The table lists the electron affinity and band gap of 6 films with (001) faces. All values were calculated with PBE+D3(BJ) in GPAW. Before these calculations, the structures had been relaxed with PBE.

| crystal | crystal structure | film | electron affinity (eV) | band gap (eV) |
|---|---|---|---|---|
| RbF(001) | rock salt | 5.7 Å | 0.9 | 4.716 |
| SiO2(001) | rutile | 8.1 Å | 4.3 | 2.501 |
| GeO2(001) | rutile | 5.8 Å | 5.8 | 2.239 |
| Ge3SeO5(001) | – | 11 Å, Se at the surface | 5.1 | 1.247 |
| AlInO3(001) | C2/m | 11.7 Å | 5.5 | 0.806 |
| SnO2(001) | rutile | 9.7 Å | 6.0 | 0.285 |

The band gap ranges from 0.285 eV for SnO2(001) to 4.716 eV for RbF(001). In most cases, a larger electron affinity goes with a smaller band gap. Exceptions may occur. GeO2(001) is an exception. Its electron affinity is larger than that of Ge3SeO5(001) (5.8 eV against 5.1 eV). Yet its band gap, 2.239 eV, is larger than that of Ge3SeO5(001), 1.247 eV.